Each row is one of 7 point defects in crystals that contain arsenic. The columns give density of states near the Fermi level, change in volume per atom and distance to the site's neighbours. Every value was calculated with PBEsol, using VASP.

| crystal | crystal structure | defect | DOS within 0.4 eV of the Fermi level (states/eV per atom) | change in volume (%) | mean distance to neighbours (Å) |
|---|---|---|---|---|---|
| CaCo2As2 | I4/mmm | Ni-doped, cell of 25 atoms | 0.7 | 0.186 | 2.3359 |
| PtAs | NiAs type | 12.5% Ge | 0.5 | -0.407 | 2.5746 |
| InAs | R-3m | 25% Sn, +0.8% biaxial strain in the (111) plane | 0.5 | 0.504 | 2.8386 |
| TaNbAsP | Imm2 | 11.1% Si | 0.3 | 0.328 | 2.5715 |
| ZrZn4As2P2 | P4/mmm | 25% Te | 0.2 | 2.714 | 2.8128 |
| GaInSbAs | R3m | Si-doped, cell of 28 atoms | 0.2 | 0.417 | 2.5339 |
| B3AsN2 | P3m1 | S-doped, cell of 24 atoms | 0.1 | -1.539 | 1.9829 |

InAs with 25% Sn has the largest distance to the site's neighbours in the table: 2.8386 Å. S-doped B3AsN2 has the smallest: 1.9829 Å. Sorting by change in volume per atom roughly sorts by distance to the site's neighbours too. The crystals with a larger change in volume per atom mostly show a larger distance to the site's neighbours. Si-doped GaInSbAs goes against this trend. Its change in volume per atom is larger than that of PtAs with 12.5% Ge, 0.417 % against -0.407 %. Yet its distance to the site's neighbours is smaller, 2.5339 Å against 2.5746 Å.